This report covers 8 point defects in crystals that contain platinum. Their maximum shift of a host atom and density of states near the Fermi level were obtained from PBEsol calculations carried out in VASP and are given in the following table.

\begin{tabular}{lrrrr}
\hline
crystal & crystal structure & defect & max. shift of a host atom (Å) & DOS within 0.4 eV of the Fermi level (states/eV per atom) \\
\hline
Al3NiPtRh & P4mm & Ni vacancy, cell of 23 atoms & 0.044 & 0.4 \\
PtIrMo6 & Pm-3 & Ir-on-Pt antisite, cell of 32 atoms & 0.009 & 1.1 \\
Al4CuPt & P4/mmm & Pt interstitial, cell of 25 atoms & 2.810 & 0.3 \\
CdPt3 & Cu3Au type & C interstitial, cell of 33 atoms & 0.073 & 0.8 \\
LaPt5 & P6/mmm & Pt interstitial, cell of 37 atoms & 0.468 & 0.7 \\
Al3CuPt & P3m1 & N interstitial, cell of 31 atoms & 0.327 & 0.2 \\
Ga3Pt5 & Cmmm & Pt vacancy (next to 6 Ga and 6 Pt), cell of 31 atoms & 0.128 & 0.3 \\
PtRu2 & R32 & Ru-on-Pt antisite, cell of 24 atoms & 0.032 & 1.1 \\
\hline
\end{tabular}

Where the maximum shift of a host atom is larger, the density of states near the Fermi level is usually lower. This does not hold for the Pt interstitial in LaPt5 and the Pt vacancy in Ga3Pt5. The maximum shift of a host atom is 0.468 Å for the Pt interstitial in LaPt5 and 0.128 Å for the Pt vacancy in Ga3Pt5, while the density of states near the Fermi level is 0.7 states/eV per atom and 0.3 states/eV per atom, so the density of states near the Fermi level of the Pt interstitial in LaPt5 is higher.